**Work function and density of states near the Fermi level of films that contain titanium**

All values below are calculated results, not measurements: work function and density of states near the Fermi level of 20 films that contain titanium, obtained with r2SCAN using VASP. Structures were not relaxed at this level but taken from a PBE relaxation.

| crystal | crystal structure | film | work function (eV) | DOS within 0.2 eV of the Fermi level (states/eV per atom) |
|---|---|---|---|---|
| TiTa2C3(001) | Immm | 4.7 Å | 4.13 | 0.66 |
| Zr4TiC5(100) | C2/m | 9.5 Å | 3.47 | 0.46 |
| ZrTiN2(110) | P4/mmm | 8.9 Å | 2.16 | 0.48 |
| Ti6CN5(010) | C2/m | 4.5 Å | 3.08 | 0.41 |
| Ti2CrN3(10-10) | P-3m1 | 5.2 Å | 3.73 | 0.42 |
| ZrTi4N5(001) | Immm | 22.9 Å | 2.90 | 0.44 |
| TiSi2(001) | Fddd | 4.3 Å | 3.89 | 0.71 |
| TiAlNi2(110) | Heusler | 6.3 Å | 4.23 | 0.56 |
| TiMo2(010) | Fmmm | 4.6 Å | 4.53 | 1.48 |
| TiSb2(101) | I4/mcm | 8.8 Å | 4.20 | 0.61 |
| Ti3Ta2NbC6(100) | C2/m | 14.0 Å | 3.90 | 0.33 |
| Ti2O3(0001) | R-3c | 9.3 Å | 3.36 | 1.03 |
| TiNbRu2(110) | – | 9 Å, Nb at the surface | 4.55 | 0.55 |
| TiRuSi(001) | Pnma | 7.2 Å | 3.62 | 1.01 |
| TiAl2(010) | Cmmm | 12.2 Å | 4.34 | 0.45 |
| Ti2N(001) | rutile | 4.6 Å | 3.44 | 0.99 |
| TiSi(100) | Cmmm | 10.9 Å | 3.91 | 0.57 |
| HfTi4N5(001) | I4/m | 4.3 Å | 2.38 | 0.48 |
| Ti2GaAs3(11-20) | P-6m2 | 5.4 Å | 4.72 | 0.42 |
| TiBeCo2(110) | Heusler | 3.9 Å | 4.28 | 0.74 |

The highest density of states near the Fermi level in the table belongs to TiMo2(010) (1.48 states/eV per atom), the lowest to Ti3Ta2NbC6(100) (0.33 states/eV per atom). There is no discernible trend of work function with density of states near the Fermi level among these entries.